This table reports calculated mean nearest-neighbour distance and band gap for 8 crystals that contain zinc. All values come from LDA calculations performed in CP2K 2026.2.

| crystal | structure | mean nearest-neighbour distance (Å) | band gap (eV) |
|---|---|---|---|
| Zn3As2 | P4_2/nmc | 2.42 | 0.00 |
| Zn2HgO3 | P3m1 | 1.97 | 0.00 |
| ZnCu2GeTe4 | I-4 | 2.55 | 0.00 |
| ZnCd2Se3 | P3m1 | 2.52 | 0.46 |
| Zn2Cd2SeS3 | P3m1 | 2.39 | 0.57 |
| ZnCd2Te3 | P3m1 | 2.70 | 0.71 |
| Zn3Cd2S5 | R3m | 2.34 | 1.25 |
| MgZn2O3 | C2/m | 2.10 | 1.76 |

No clear relation between mean nearest-neighbour distance and band gap is apparent in this table. With a mean nearest-neighbour distance of 2.70 Å, ZnCd2Te3 stands at the top of the set. Zn2HgO3 stands at the bottom, with 1.97 Å.